For 8 crystals that contain cadmium, the table reports the maximum zone-centre phonon frequency without LO shift, formation energy, density and minimum optical phonon frequency. These are calculated values: SevenNet was used with SevenNet-0 throughout.

```
crystal,"max. phonon at Γ, no LO shift (cm⁻¹)",formation energy (eV/atom),density (g/cm³),min. optical phonon at Γ (cm⁻¹)
Ca3CdCu2O6 (P2/m),757.4,-1.774,4.9,-102
Cd2Ge2Br3N3 (R3),646.4,-0.049,5.7,-25
Cd2CuGeO4 (Cm),628.6,-0.920,6.2,29
HfCdO3 (R-3),623.9,-2.564,8.3,93
ZnIn4CdO8 (F-43m),587.3,-1.510,6.5,69
Cd2Fe6CN (P4/mmm),549.6,-0.006,8.4,82
Zn4CdS5 (I-4m2),289.2,-0.769,4.2,54
Ba4CdHgSn2 (R-3m),61.8,-0.619,5.9,26
```

HfCdO3 has the highest minimum optical phonon frequency in this set, 93 cm⁻¹, while Ca3CdCu2O6 has the lowest, -102 cm⁻¹. In most cases, a crystal whose density is higher also has a minimum optical phonon frequency that is higher, although there are exceptions. Cd2Ge2Br3N3 and Zn4CdS5 go against this tendency. The density of Cd2Ge2Br3N3 (5.7 g/cm³) is higher than that of Zn4CdS5 (4.2 g/cm³), yet its minimum optical phonon frequency (-25 cm⁻¹) is lower than the minimum optical phonon frequency of Zn4CdS5 (54 cm⁻¹).

A few of the phonon frequencies below carry a negative sign. This means they are imaginary, so the structure in question is not stable as it stands.